Single layers: calculated band gap and ionisation energy

We calculated the band gap and ionisation energy of 6 single layers at the LDA+SOC level with VASP. The values are listed in the table below. The structures employed here were taken from earlier relaxations performed with PBE+D3(BJ).

| crystal | band gap (eV) | ionisation energy (eV) |
|---|---|---|
| PtS2 | 1.7 | 6.5 |
| SnS2 | 1.4 | 6.9 |
| PtSe2 | 1.1 | 5.7 |
| ZrS2 | 0.9 | 6.5 |
| BiSbTe2S | 0.4 | 5.2 |
| BiSbTe3 | 0.3 | 5.2 |

The ionisation energy and the band gap are positively correlated in this set, in that a higher ionisation energy usually goes together with a larger band gap. SnS2 and PtS2 depart from this trend: SnS2 has the higher ionisation energy (6.9 eV against 6.5 eV), yet its band gap is smaller (1.4 eV against 1.7 eV).